This table lists entropy at 298 K and elastic constant C11 for 14 crystals with the Heusler structure. All values were calculated with PBEsol in VASP 6.6.1.

| crystal | entropy at 298 K (J/(K·mol of atoms)) | C11 (GPa) |
|---|---|---|
| MgAlAg2 | 37.1 | 112 |
| TaGaRu2 | 30.3 | 432 |
| AlRu2Mo | 29.6 | 359 |
| VAlFe2 | 20.7 | 446 |
| LiIn2Rh | 35.2 | 130 |
| TiInAu2 | 47.2 | 148 |
| TiNbRu2 | 32.3 | 323 |
| AlGaNi2 | 29.9 | 208 |
| VInFe2 | 28.3 | 336 |
| HfInPd2 | 43.7 | 186 |
| LiAg2Sn | 42.3 | 82 |
| MgScAg2 | 38.7 | 105 |
| HfAlAu2 | 47.3 | 175 |
| TaGaNi2 | 37.0 | 234 |

Where the entropy at 298 K is higher, the elastic constant C11 is usually lower. HfAlAu2 and MgScAg2 run against this tendency. The entropy at 298 K of HfAlAu2 is higher, at 47.3 J/(K·mol of atoms) against 38.7 J/(K·mol of atoms). Yet its elastic constant C11 is higher, at 175 GPa against 105 GPa. The entropy at 298 K ranges from 20.7 J/(K·mol of atoms) for VAlFe2 to 47.3 J/(K·mol of atoms) for HfAlAu2.